## Computed Debye temperature, bulk modulus, estimated Vickers hardness and band gap for crystals that contain indium

The Debye temperature, bulk modulus, estimated Vickers hardness and band gap of the 6 crystals that contain indium in the following table are calculated values, obtained with PBEsol as implemented in the unnamed plane-wave code.

| crystal | structure | elastic Debye temperature (K) | bulk modulus (GPa) | estimated Vickers hardness (GPa) | band gap (eV) |
|---|---|---|---|---|---|
| In3SbAsP | Imm2 | 232.1 | 54 | 3.8 | 0.0 |
| AlGa2In3Sb4P2 | C2 | 253.0 | 54 | 4.2 | 0.0 |
| Al3InSb3As | R3m | 268.5 | 54 | 4.3 | 0.5 |
| AlGa2In3As6 | P31m | 275.6 | 61 | 4.7 | 0.0 |
| GaIn5P6 | P31m | 309.2 | 69 | 5.2 | 0.7 |
| Al2In3P5 | Imm2 | 356.1 | 75 | 5.6 | 1.4 |

The 3 crystals that contain antimony have a mean band gap of 0.2 eV, while the remaining ones average 0.7 eV. In general, a larger band gap goes along with a higher Debye temperature in this set. The tendency does not hold for every pair. Al3InSb3As has the larger band gap (0.5 eV against 0.0 eV for AlGa2In3As6), yet its Debye temperature of 268.5 K is lower than that of AlGa2In3As6, at 275.6 K. These results say nothing about whether each of the crystals can be made, and several exist only on paper.